Volume per atom and density: results for crystals of two elements

We ran vdW-DF calculations in SIESTA 5.4.2 for 6 crystals of two elements. The table shows the resulting volume per atom and density.

| crystal | structure | volume per atom (Å³) | density (g/cm³) |
|---|---|---|---|
| WC | rock salt | 11.08 | 14.68 |
| HfS2 | CdI2 type | 23.87 | 5.63 |
| YN | rock salt | 15.20 | 5.62 |
| CdO | rock salt | 12.50 | 8.53 |
| BaC2 | R-3m | 20.77 | 4.30 |
| TaN | WC type | 11.30 | 14.32 |

Where the volume per atom is larger, the density is usually lower. Compare HfS2 and YN. HfS2 has a larger volume per atom (23.87 Å³, against 15.20 Å³ for YN), but a higher density (5.63 g/cm³, against 5.62 g/cm³). The density is highest for WC, with 14.68 g/cm³, and lowest for BaC2, with 4.30 g/cm³.